Density of states near the Fermi level, net spin moment per atom and degree of spin polarisation near the Fermi level in a set of crystals of four elements

The density of states near the Fermi level, net spin moment per atom and degree of spin polarisation near the Fermi level shown here for 16 crystals of four elements were obtained by calculation, with LDA as the method and SIESTA 5.4.2 as the program. The column for mean atomic mass is determined by the formula alone, not by the calculations.

| crystal | structure | DOS within 0.2 eV of the Fermi level (states/eV per atom) | net moment per atom (μB) | mean atomic mass (u) | degree of spin polarisation (%) |
|---|---|---|---|---|---|
| MnFeCo3Pd3 | Pmmm | 1.26 | 1.309 | 75.86 | 6 |
| InCoCuPd | F-43m | 1.13 | 0.204 | 85.93 | 58 |
| Fe2CoNiB2 | Fmm2 | 1.10 | 0.542 | 41.82 | 32 |
| Fe2CoPtB2 | Fmm2 | 0.95 | 0.768 | 64.55 | 42 |
| MnFe2CoB2 | Fmm2 | 0.93 | 0.704 | 41.20 | 34 |
| Mn6InSnC2 | P4/mmm | 0.79 | 0.706 | 58.72 | 40 |
| VMnBi2Br2 | Pm | 0.75 | 0.931 | 113.94 | 5 |
| FePdTe2Se2 | P2/m | 0.72 | 0.165 | 95.90 | 50 |
| CaMn2AsP | P3m1 | 0.65 | 0.664 | 51.17 | 17 |
| Ba2SrIrO6 | Fm-3m | 0.62 | 0.183 | 65.05 | 21 |
| VPt2Te2Se4 | C2/m | 0.58 | 0.166 | 112.47 | 63 |
| Ca2VSbO6 | I4/m | 0.57 | 0.160 | 34.89 | 80 |
| MnPdTe2Se2 | P2/m | 0.56 | 0.393 | 95.75 | 31 |
| AlRuBi2O6 | I4/m | 0.50 | 0.091 | 64.20 | 61 |
| VSnSeS3 | P3m1 | 0.47 | 0.181 | 57.47 | 64 |
| VSn2Se3S3 | Cm | 0.40 | 0.032 | 69.05 | 20 |

As a rule, though not a strict one, the crystals with a larger net spin moment per atom are also those with a higher density of states near the Fermi level. The tendency does not always hold. For VMnBi2Br2 the net spin moment per atom is 0.931 μB, for InCoCuPd it is 0.204 μB. The density of states near the Fermi level of VMnBi2Br2 is 0.75 states/eV per atom, which is lower than the 1.13 states/eV per atom of InCoCuPd.

Among the crystals, 6 contain manganese. Their mean net spin moment per atom is 0.784 μB, whereas that of the others is 0.249 μB. No crystal in the table exceeds MnFeCo3Pd3 in net spin moment per atom, which reaches 1.309 μB there, and none falls below VSn2Se3S3, at 0.032 μB.